The table lists the density, formation energy and mean nearest-neighbour distance of 14 crystals that contain germanium, calculated with LDA in CP2K.

| crystal | structure | density (g/cm³) | formation energy (eV/atom) | mean nearest-neighbour distance (Å) |
|---|---|---|---|---|
| GePb | I-4m2 | 9.8 | 0.2644 | 2.870 |
| GeBi2Te2Se2 | Imm2 | 7.2 | -0.0819 | 2.735 |
| GeTe | rock salt | 6.5 | -0.0582 | 2.945 |
| SiGe8Sn6C5 | Pm | 6.0 | 0.6898 | 2.182 |
| ZrSiGeSnO8 | Imm2 | 5.9 | -2.5370 | 1.846 |
| Ti3GeC2 | P6_3/mmc | 5.7 | -0.9577 | 2.182 |
| Si3Ge6Sn2Pb | Cm | 5.6 | 0.1046 | 2.450 |
| SiGeO4 | Pmn2_1 | 5.5 | -2.5021 | 1.796 |
| SiGe9Sn2 | Cm | 5.4 | 0.0387 | 2.428 |
| Si2Ge3Sn3 | P3m1 | 5.2 | 0.1001 | 2.498 |
| Mg2ZnGeO4 | P4/mmm | 5.0 | -1.9363 | 2.176 |
| Si3GeO8 | Pmmm | 4.9 | -2.7677 | 1.771 |
| Ti2GeO2 | I-4m2 | 4.4 | -1.7692 | 1.957 |
| Si8GeC | Imm2 | 2.9 | 0.1893 | 2.228 |

At 0.6898 eV/atom, the formation energy of SiGe8Sn6C5 is the highest in the table. At -2.7677 eV/atom, that of Si3GeO8 is the lowest. Formation energy and mean nearest-neighbour distance tend to rise together, with a higher formation energy mostly paired with a larger mean nearest-neighbour distance.

One exception is SiGe8Sn6C5. Its formation energy is higher than that of GeTe, 0.6898 eV/atom against -0.0582 eV/atom, but its mean nearest-neighbour distance is smaller, 2.182 Å against 2.945 Å. For the 5 crystals that contain oxygen, the mean formation energy is -2.3025 eV/atom. For the rest it is 0.0321 eV/atom.